This table holds calculated values of shear modulus, density and transverse speed of sound for 10 crystals that contain tantalum. The calculations used PET-OMAD-S and were run in UPET.

```
crystal,structure,shear modulus (GPa),density (g/cm³),transverse speed of sound (km/s)
Ta2Nb2Si3Ge,Pm,62.2,9.2,2.602
Zr2TaB6,R-3m,203.4,8.2,4.987
MgTa2O6,C2/m,45.4,7.2,2.511
TaPt,Pmma,109.1,19.6,2.358
NaTaN2,R-3m,92.9,8.1,3.381
Ta3Mo,Fm-3m,34.6,15.7,1.488
Li2TaAsO6,R-3,107.0,6.3,4.136
TaW2,Fmmm,90.3,18.7,2.200
Ti2TaB6,R-3m,236.5,7.3,5.673
TaMoSi,P-62m,115.1,11.2,3.201
```

The density spans from 6.3 g/cm³ for Li2TaAsO6 to 19.6 g/cm³ for TaPt. As the transverse speed of sound grows, the density tends to fall, though not in every case. An exception appears between Zr2TaB6 (transverse speed of sound 4.987 km/s, density 8.2 g/cm³) and MgTa2O6 (transverse speed of sound 2.511 km/s, density 7.2 g/cm³). The transverse speed of sound is higher for Zr2TaB6, but its density is higher.